Calculations with PET-OMAD-S, performed in UPET, provide the minimum optical phonon frequency and maximum zone-centre phonon frequency without LO shift of 12 crystals that contain strontium, which are shown in the table.

| crystal | structure | min. optical phonon at Γ (cm⁻¹) | max. phonon at Γ, no LO shift (cm⁻¹) |
|---|---|---|---|
| SrSiP | R3 | -135 | 400.9 |
| Sr2SnO4 | I4/mmm | 80 | 697.6 |
| SrWO4 | I4_1/a | 65 | 905.5 |
| SrBiIO2 | Cmcm | 52 | 507.8 |
| Sr2FeH6 | Fm-3m | 132 | 1657.8 |
| Ba3SrSi8 | Cmmm | -71 | 418.7 |
| Sr6TeCN2 | P4/mmm | -154 | 482.4 |
| SrPd | Cmcm | 82 | 149.7 |
| SrCaAsI | Pmm2 | 35 | 241.7 |
| SrCu2Si2 | I4/mmm | 92 | 347.1 |
| Sr2MgWS6 | I4/m | -43 | 426.0 |
| SrPd2 | cubic Laves | 82 | 219.3 |

In this table, the maximum zone-centre phonon frequency without LO shift and the minimum optical phonon frequency show no clear relation to each other. Among the crystals in the table, Sr2FeH6 has the highest minimum optical phonon frequency, at 132 cm⁻¹, and Sr6TeCN2 the lowest, at -154 cm⁻¹.

In the table of phonon frequencies, a negative value stands for an imaginary frequency. An imaginary frequency means that the structure is not stable in this form.